### Point defects in crystals that contain tellurium, calculated maximum atomic spin moment and gap between filled and empty levels

For 8 point defects in crystals that contain tellurium, the maximum atomic spin moment and gap between filled and empty levels were calculated at the PBE level in CP2K. The results are tabulated below.

| crystal | crystal structure | defect | max. spin moment of an atom (μB) | gap between filled and empty levels (eV) |
|---|---|---|---|---|
| HgCdTe2 | R3m | Cd vacancy, cell of 27 atoms | 0.0 | 0.00 |
| W3TeS5 | – | W vacancy (next to 6 S), sheet, cell of 26 atoms | 0.0 | 0.00 |
| Rb2NiTe2 | Immm | P-doped, cell of 35 atoms | 0.3 | 0.29 |
| ZnGa2Te4 | I-4 | Ga vacancy (site 2 of 2), cell of 34 atoms | 0.5 | 0.24 |
| HgWTeO6 | P-42_1m | V-doped, cell of 36 atoms | 0.9 | 0.07 |
| TeO3 | R-3c | N-doped, cell of 32 atoms | 1.0 | 0.74 |
| HgTe | P3_121 | V-doped, cell of 24 atoms | 3.1 | 0.26 |
| RbFeTe2 | C2/c | Te vacancy, cell of 31 atoms | 3.2 | 0.45 |

In most cases, the crystals with the larger maximum atomic spin moment also showed the larger gap between filled and empty levels. Against the tendency, V-doped HgWTeO6 shows a larger maximum atomic spin moment than P-doped Rb2NiTe2 (0.9 μB vs. 0.3 μB), while its gap between filled and empty levels is smaller (0.07 eV vs. 0.29 eV).